Crystals of space group Imm2, band gaps

I calculated the band gaps of 6 crystals of space group Imm2 with G0W0@PBE, using VASP, and collected the results in the table below. All structures come from an earlier relaxation with PBEsol, and I used them as they were. The mean atomic mass is not a result of the calculations. It follows directly from each formula.

| crystal | mean atomic mass (u) | band gap (eV) |
|---|---|---|
| Si9Ge | 32.5 | 0.95 |
| BaSrTi2O6 | 41.7 | 3.55 |
| AlIn2AsP2 | 65.6 | 1.75 |
| Al2GaSb3 | 81.5 | 1.36 |
| Si5Ge | 35.5 | 1.03 |
| AlB2N3 | 15.1 | 4.52 |

I find the largest band gap for AlB2N3 (4.52 eV) and the smallest band gap for Si9Ge (0.95 eV). In this table I see no clear relation between the mean atomic mass and the band gap.